The table lists the band gaps of 7 crystals that contain zinc, calculated with MS2 in GPAW. The geometries entering these calculations had been relaxed with PBE. Unlike the other columns, the mean atomic mass is derived from the formula rather than calculated.

```
crystal     structure  band gap (eV)  mean atomic mass (u)
Mn3Zn4Cu        Im-3m           0.00                 61.23
MgZnO2         Pmc2_1           2.08                 30.42
ZnHg2S3          P3m1           0.28                 93.79
ZnSiAsP           R3m           0.00                 49.84
ZnGa2O4        spinel           2.37                 38.40
ZnPt           P4/mmm           0.00                130.23
Zn2GaIn3O8       R-3m           1.38                 48.07
```

The band gap mostly decreases as the mean atomic mass increases. The trend does not hold for ZnHg2S3 and ZnSiAsP. Although the mean atomic mass of ZnHg2S3 is higher (93.79 u compared with 49.84 u), its band gap is larger, at 0.28 eV against 0.00 eV. The mean band gap is 1.94 eV among the 3 crystals that contain oxygen and 0.07 eV among the rest.